For 6 films that contain thallium, the ionisation energy, electron affinity and band gap were calculated with LDA using GPAW 26.7.0. The results are collected in the following table. All calculations start from geometries relaxed with r2SCAN.

```
crystal           crystal structure    film  ionisation energy (eV)  electron affinity (eV)  band gap (eV)
Ba2TlPCl2(11-20)              P-6m2   8.9 Å                   3.146                   2.732          0.413
TlBS3(010)                   P2_1/c  17.6 Å                   4.772                   3.129          1.643
CsTlICl(110)                   P4mm  13.7 Å                   5.222                   2.364          2.858
TlS(101)                     I4/mcm   7.7 Å                   5.235                   4.039          1.196
YTlS2(11-20)                   R-3m   4.0 Å                   5.713                   3.392          2.321
GaTlSe2(100)                 I4/mcm   8.0 Å                   6.041                   5.266          0.775
```

In most cases, a crystal with a larger electron affinity also has a higher ionisation energy. Comparing Ba2TlPCl2(11-20) with CsTlICl(110) gives a counterexample. The electron affinity is larger for Ba2TlPCl2(11-20) (2.732 eV against 2.364 eV), while the ionisation energy is lower (3.146 eV against 5.222 eV). GaTlSe2(100) shows the highest ionisation energy, 6.041 eV, whereas Ba2TlPCl2(11-20) shows the lowest, 3.146 eV.